**Comparison of films that contain oxygen by work function, density of states near the Fermi level and maximum atomic spin moment**

The table lists the work function, density of states near the Fermi level and maximum atomic spin moment of 8 films that contain oxygen, calculated with PBEsol in SIESTA 5.4.2. Geometries come from a separate, earlier relaxation with PBE.

| crystal | crystal structure | film | work function (eV) | DOS within 0.2 eV of the Fermi level (states/eV per atom) | max. spin moment of an atom (μB) |
|---|---|---|---|---|---|
| TiV3O8(010) | Immm | 9.7 Å | 5.7 | 0.3 | 1.64 |
| MnO(001) | – | 11 Å, Mn at the surface | 3.0 | 0.3 | 4.57 |
| TiVO4(010) | Cmmm | 9.9 Å | 5.3 | 0.4 | 1.34 |
| NbVO4(100) | I-4m2 | 3.9 Å | 4.6 | 0.5 | 1.67 |
| Na2CoRuO4(010) | C2/m | 7.6 Å | 3.2 | 0.5 | 2.57 |
| Mn3Co2O5(001) | – | 11 Å, Co at the surface | 3.8 | 0.7 | 4.16 |
| Mn3Ni2O5(001) | – | 11 Å, Ni at the surface | 4.3 | 0.8 | 4.21 |
| Fe2O3(0001) | R-3c | 8.9 Å | 3.8 | 0.8 | 3.64 |

The maximum atomic spin moment ranges from 1.34 μB for TiVO4(010) to 4.57 μB for MnO(001). The work function broadly decreases as the maximum atomic spin moment increases across the table. One departure from this trend concerns Mn3Ni2O5(001) and Na2CoRuO4(010). Although the maximum atomic spin moment of Mn3Ni2O5(001) is larger (4.21 μB versus 2.57 μB), its work function is larger (4.3 eV versus 3.2 eV). The 3 crystals that contain vanadium have a mean maximum atomic spin moment of 1.55 μB, the others one of 3.83 μB.